## Calculated maximum atomic spin moment, maximum gap near the Fermi level and distance to the site's neighbours of point defects in crystals that contain oxygen

This table gives the maximum atomic spin moment, maximum gap near the Fermi level and distance to the site's neighbours of 13 point defects in crystals that contain oxygen. The values come from PBEsol calculations run in the unnamed plane-wave code.

| crystal | crystal structure | defect | max. spin moment of an atom (μB) | max. gap near the Fermi level (eV) | mean distance to neighbours (Å) |
|---|---|---|---|---|---|
| SiO2 | I-42d | 12.5% Bi | 0.16 | 3.9 | 2.09 |
| TaInO4 | P2/c | 25% Zn | 0.10 | 3.7 | 2.11 |
| BaNi2As2O8 | R-3 | Ge-doped, cell of 52 atoms | 1.55 | 0.9 | 1.78 |
| Ga4SiSnO10 | Amm2 | 10% N | 0.57 | 1.0 | 1.94 |
| GeO2 | Pbcn | In-doped, cell of 24 atoms | 0.14 | 1.7 | 2.10 |
| In2O3 | R-3c | Pd-doped, cell of 30 atoms | 0.49 | 0.8 | 2.11 |
| ZnMoO4 | P2/c | Cu-doped, cell of 24 atoms | 0.60 | 1.0 | 2.07 |
| GeNi2O4 | spinel | Bi-doped, cell of 28 atoms | 1.54 | 0.5 | 2.30 |
| BaNiO3 | P6_3mc | Ag-doped, cell of 30 atoms | 0.31 | 0.4 | 2.08 |
| La2O3 | P-3m1 | Cd-doped, cell of 45 atoms | 0.13 | 3.5 | 2.63 |
| LiO | P6_3/mmc | 2.78% As | 0.16 | 0.9 | 1.85 |
| ScVO4 | I4_1/a | 25% Pb | 0.10 | 2.2 | 2.06 |
| CaSnO3 | R-3 | Ga-doped, cell of 40 atoms | 0.11 | 3.1 | 2.03 |

A mean maximum atomic spin moment of 1.13 μB holds for the 3 crystals that contain nickel. The remaining crystals give a mean of 0.26 μB. Crystals with a larger maximum gap near the Fermi level mostly have a smaller maximum atomic spin moment. This is a tendency, and exceptions occur. SiO2 with 12.5% Bi and ScVO4 with 25% Pb go against this tendency. SiO2 with 12.5% Bi has the larger maximum gap near the Fermi level of the two (3.9 eV against 2.2 eV). Yet its maximum atomic spin moment is larger (0.16 μB against 0.10 μB).